The following table contains calculated values of the maximum atomic spin moment and formation energy for 10 crystals that contain cadmium. The calculations were carried out in VASP with PBE. It should be noted that the mean atomic mass is taken from the formula rather than from the calculations.

| crystal | max. spin moment of an atom (μB) | mean atomic mass (u) | formation energy (eV/atom) |
|---|---|---|---|
| VCrCd2Pt2 (Cm) | 3.44 | 119.65 | 0.12 |
| CdFeO2 (I4_122) | 2.63 | 50.06 | −0.92 |
| Zn2CdCoO4 (Pm) | 2.55 | 45.76 | −1.11 |
| V2Al3Cd10 (Pnnm) | 2.13 | 87.13 | 0.21 |
| V10CdFe2Sn3 (Pmmm) | 2.02 | 68.10 | 0.05 |
| CaCdCoAs2 (I-4m2) | 1.38 | 72.25 | −0.27 |
| Cd3CuO4 (C2/m) | 0.56 | 58.10 | −0.79 |
| Ti2CdCo2 (P4/mbm) | 0.00 | 65.20 | −0.24 |
| Cd6Ni16Ge7 (Fm-3m) | 0.00 | 73.17 | −0.21 |
| CdCo6P4 (P-6m2) | 0.00 | 53.63 | −0.48 |

In this set of crystals, the mean atomic mass shows no clear dependence on the maximum atomic spin moment. Averaged over the 3 crystals that contain vanadium, the maximum atomic spin moment is 2.53 μB, and averaged over the others, 1.02 μB.